Results for films that contain selenium: mean nearest-neighbour distance, ionisation energy and band gap

For 13 films that contain selenium, mean nearest-neighbour distance, ionisation energy and band gap were calculated with r2SCAN in the unnamed plane-wave code and are given in the table.

| crystal | crystal structure | film | mean nearest-neighbour distance (Å) | ionisation energy (eV) | band gap (eV) |
|---|---|---|---|---|---|
| GaInAg2Se4(100) | I-4 | 12.0 Å | 2.46 | 5.890 | 0.8 |
| SnPbSe2(11-20) | R-3m | 13.0 Å | 2.80 | 4.578 | 0.9 |
| Pb2SeS(110) | P4mm | 15.3 Å | 2.83 | 4.561 | 1.0 |
| TlAgSe(010) | Pnma | 4.6 Å | 2.72 | 4.038 | 1.2 |
| Zn3Hg2Se5(100) | Imm2 | 8.2 Å | 2.45 | 5.818 | 1.6 |
| CdSe(110) | zinc blende | 11.0 Å | 2.61 | 5.947 | 1.7 |
| ThSeO(100) | P4/nmm | 10.0 Å | 2.56 | 4.502 | 1.8 |
| Cd5Se4S(100) | Imm2 | 4.3 Å | 2.53 | 6.028 | 2.3 |
| Zn4CdTeSe4(11-20) | R3m | 4.1 Å | 2.42 | 5.984 | 2.8 |
| Zn5Te4Se(11-20) | R3m | 4.2 Å | 2.51 | 5.693 | 2.9 |
| Bi2SeO6(110) | Ccce | 10.7 Å | 1.89 | 6.851 | 3.2 |
| Mg2CdSeS2(010) | Cmc2_1 | 3.6 Å | 2.40 | 6.407 | 3.5 |
| Mg2Zn2SeS3(11-20) | P3m1 | 3.9 Å | 2.30 | 6.488 | 3.6 |

At the top of the range in band gap stood Mg2Zn2SeS3(11-20) with 3.6 eV, and at the bottom GaInAg2Se4(100) with 0.8 eV. A tendency showed between band gap and mean nearest-neighbour distance: as one rose, the other mostly fell.

CdSe(110) and GaInAg2Se4(100) did not fit the tendency. CdSe(110) had the larger band gap, 1.7 eV against 0.8 eV, and still the larger mean nearest-neighbour distance, 2.61 Å against 2.46 Å. Crystals that contain zinc, 4 in all, averaged 2.7 eV in band gap, against 1.8 eV for the remaining ones.